Below are formation energy and mean nearest-neighbour distance for 10 crystals of three elements. Every value comes from SOGGA calculations done in VASP.

```
crystal,formation energy (eV/atom),mean nearest-neighbour distance (Å)
Lu4Se3S (Pm-3m),-1.674,2.7405
TiPdGe (P-62m),-0.784,2.5427
TeSeO6 (R-3),-0.634,1.8273
AlWS4 (Cmmm),-0.565,2.3388
TiCo2Sn (Heusler),-0.464,2.5939
AlIn3Se4 (Pm-3m),-0.373,2.8490
Ga3AsN2 (Cmc2_1),-0.360,2.0412
W2S5O (I4/mmm),-0.305,2.1643
Pd5Pt3Mo4 (C2),-0.261,2.6965
Pd5Pt3W4 (C2),-0.240,2.6980
```

Across these crystals, formation energy and mean nearest-neighbour distance do not follow each other in any evident way. The highest formation energy in the table belongs to Pd5Pt3W4 (−0.240 eV/atom), the lowest formation energy to Lu4Se3S (−1.674 eV/atom). The 3 crystals that contain selenium have a mean formation energy of −0.894 eV/atom, against −0.426 eV/atom for the rest.